Calculated substitution energy and change in volume per atom of point defects in crystals that contain indium

The table below gives the substitution energy and change in volume per atom of 17 point defects in crystals that contain indium, as calculated with PBEsol in the unnamed plane-wave code.

| crystal | crystal structure | defect | substitution energy (eV) | change in volume (%) |
|---|---|---|---|---|
| Sc5InN6 | C2/m | Si-doped, cell of 24 atoms | 6.4 | 6.02 |
| ScInN2 | Cm | Ge-doped, cell of 36 atoms | 3.7 | 3.54 |
| InCuSe2 | I-42d | Ag-doped, cell of 40 atoms | 0.2 | 1.27 |
| In3Sb2P | P3m1 | Sn-doped, cell of 24 atoms | 0.5 | 1.01 |
| AlIn3N4 | Pm | Zn-doped, cell of 32 atoms | 3.9 | 0.82 |
| InGaZnO4 | R3m | Fe-doped, cell of 28 atoms | 1.4 | 0.62 |
| Ga2In5As5P2 | R3m | Ge-doped, cell of 42 atoms | 1.4 | 0.59 |
| AlGa3In2N6 | P3m1 | C-doped, cell of 48 atoms | 3.4 | 0.38 |
| BaIn9Ir2 | P6/mmm | Ru-doped, cell of 24 atoms | 0.2 | -0.30 |
| GaInSe3 | R32 | Al-doped, cell of 30 atoms | -1.0 | -0.34 |
| InCu3O2 | R-3m | Zn-doped, cell of 24 atoms | 0.0 | -0.48 |
| InN | wurtzite | Rh-doped, cell of 36 atoms | 3.2 | -0.53 |
| GaIn3As4 | R3m | P-doped, cell of 32 atoms | -0.1 | -0.68 |
| Nb3In | Pm-3n | Al-doped, cell of 32 atoms | -0.7 | -0.73 |
| In2CS | P3m1 | Ti-doped, +1% biaxial strain in the (0001) plane, cell of 36 atoms | -1.0 | -0.83 |
| Sc6InCd | P-6m2 | Ta-doped, cell of 24 atoms | 0.9 | -1.49 |
| In2FeS4 | spinel | O-doped, cell of 28 atoms | -1.0 | -2.89 |

In general, a higher substitution energy is accompanied by a larger change in volume per atom, though the relation is not strict. Compare Ta-doped Sc6InCd and Al-doped GaInSe3: the substitution energy is higher for Ta-doped Sc6InCd (0.9 eV against -1.0 eV), whereas the change in volume per atom of Ta-doped Sc6InCd is smaller (-1.49 % against -0.34 %). This does not follow the tendency. The mean change in volume per atom is 2.69 % for the 3 crystals that contain scandium, as against -0.15 % for the rest of the table. Only neutral defects are treated, and the pure elements serve as the reservoirs with which atoms are exchanged.